Calculated minimum direct gaps for crystals with the zinc-blende structure

GPAW 26.7.0 was used to calculate the minimum direct gaps of 14 crystals with the zinc-blende structure with TASK, and the results were entered in the table. The crystal structures had been relaxed beforehand with r2SCAN. The column of mean atomic masses was obtained from the formulas, not from the calculations.

```
crystal  mean atomic mass (u)  minimum direct gap (eV)
InSb                      118                      0.4
GaSb                       96                      0.8
MgTe                       76                      4.8
AlSb                       74                      2.9
CdS                        72                      2.6
ZnSe                       72                      2.9
BSb                        66                      3.1
AlAs                       51                      3.7
SiGe                       50                      2.8
BAs                        43                      3.5
AlP                        29                      4.8
BP                         21                      3.6
SiC                        20                      5.6
BN                         12                     10.4
```

The table showed a tendency for crystals of higher mean atomic mass to have a smaller minimum direct gap. An exception was MgTe: its mean atomic mass of 76 u was higher than the 50 u of SiGe, yet its minimum direct gap, 4.8 eV, was larger than that of SiGe, 2.8 eV.